Calculated defect formation energy and maximum shift of a host atom for point defects in crystals that contain antimony

The defect formation energy and maximum shift of a host atom of 10 point defects in crystals that contain antimony were computed in VASP at the PBEsol level and are listed here.

| crystal | crystal structure | defect | defect formation energy (eV) | max. shift of a host atom (Å) |
|---|---|---|---|---|
| In4Sb2AsP | R3m | P-on-Sb antisite (site 2 of 2), cell of 32 atoms | -0.21 | 0.20 |
| K2Hg2BiSb | P-6m2 | Bi-on-Sb antisite, cell of 24 atoms | 0.20 | 0.06 |
| Na2Zn2SbAs | P4mm | Na interstitial, cell of 25 atoms | 1.19 | 0.43 |
| KCdSb | P4/nmm | Sb-on-Cd antisite, cell of 24 atoms | 1.28 | 0.12 |
| La4Sb3 | I-43d | B interstitial, cell of 29 atoms | 1.47 | 0.28 |
| AlIn2Sb2As | P3m1 | In-on-Sb antisite (next to 3 Al and 1 In), cell of 24 atoms | 1.67 | 0.10 |
| Li2Sb2Se3S | Cm | N interstitial, cell of 33 atoms | 1.81 | 0.71 |
| Al4GaSb5 | Imm2 | Sb interstitial, cell of 31 atoms | 2.75 | 2.00 |
| Al3Ga2Sb5 | Imm2 | Sb vacancy (next to 1 Al and 3 Ga), cell of 29 atoms | 2.94 | 0.94 |
| ZrCoSb | half-Heusler | Co-on-Sb antisite, cell of 24 atoms | 4.56 | 0.05 |

Of all entries, the Co-on-Sb antisite in ZrCoSb reaches the highest defect formation energy (4.56 eV) and the P-on-Sb antisite in In4Sb2AsP the lowest (-0.21 eV). No clear link between the maximum shift of a host atom and the defect formation energy appears in these data. A mean defect formation energy of 0.88 eV holds for the 3 crystals that contain arsenic. The remaining ones average 2.14 eV. Defect energies are for neutral defects and for atoms exchanged with the pure elements.